**Minimum direct gaps in a set of crystals of space group R3m**

The table below gives the minimum direct gaps of 13 crystals of space group R3m, calculated with WC in GPAW. All geometries had been relaxed with r2SCAN prior to the calculations reported here. Mean atomic masses are derived from the formulas and are not outputs of the calculations.

```
crystal     minimum direct gap (eV)  mean atomic mass (u)
InTlSe2                         0.4                 119.3
Cs2HfI3Br3                      2.4                 118.3
Cs2ZrI3Br3                      2.0                 108.6
MgHgTeSe                        0.2                 107.9
Cs2TiI3Br3                      1.0                 103.8
InAlSb2                         0.3                  96.3
ZnCdTeSe                        0.6                  96.1
CaZrNi2Sb2                      0.8                  82.0
MgZnSeS                         1.6                  50.2
ZrTiSn2O6                       2.2                  47.3
SiGeSn2O8                       2.3                  38.8
Na2Ti3Cl8                       0.4                  36.4
ScGe3H3O6                       2.2                  27.8
```

The mean atomic mass does not follow the minimum direct gap in any clear way across this set. Replacing one element by the next in its group raises the minimum direct gap every time in this series: Cs2TiI3Br3 1.0 eV, Cs2ZrI3Br3 2.0 eV, Cs2HfI3Br3 2.4 eV.

The minimum direct gap ranges from 0.2 eV for MgHgTeSe to 2.4 eV for Cs2HfI3Br3. The 3 crystals that contain oxygen have a mean minimum direct gap of 2.2 eV, while the others have a mean of 1.0 eV.